The table below lists the effective hole mass, density and effective electron mass of 13 crystals that contain cadmium, calculated with r2SCAN in VASP.

```
crystal,structure,hole mass (mₑ),density (g/cm³),electron mass (mₑ)
CdP2,Pna2_1,0.559,4.13,0.51
MgCd2Te3,Imm2,0.298,5.04,0.13
Cd3Se2S,Cmc2_1,0.315,5.26,0.11
Cd6TeSe3S2,Pm,0.304,5.32,0.11
Zn2CdSe3,Cmc2_1,0.314,5.40,0.12
GaCd2AuS4,I-42m,0.407,5.53,0.12
Cd5TeSe4,I-4m2,0.240,5.55,0.09
ZnCd4Te5,R3m,0.220,5.65,0.10
Cs3Cd2PbF9,P-3m1,1.139,5.71,0.55
MgCdHgTe3,P3m1,0.204,5.72,0.07
CdPbTeSe,P3m1,0.448,5.97,0.37
CdSiO3,R32,1.300,6.12,0.29
CdPb4Te5,C2/m,0.170,7.83,0.15
```

Crystals with a larger effective electron mass generally have a larger effective hole mass as well, although the trend is not without exceptions. For CdPb4Te5 and Cd3Se2S the pattern is reversed: CdPb4Te5 has the larger effective electron mass (0.15 mₑ vs 0.11 mₑ) but the smaller effective hole mass (0.170 mₑ vs 0.315 mₑ). For the 3 entries that contain lead, the mean effective electron mass comes to 0.36 mₑ. For all other entries it is 0.17 mₑ. Cs3Cd2PbF9 tops the table for effective electron mass with 0.55 mₑ, while MgCdHgTe3 comes last with 0.07 mₑ.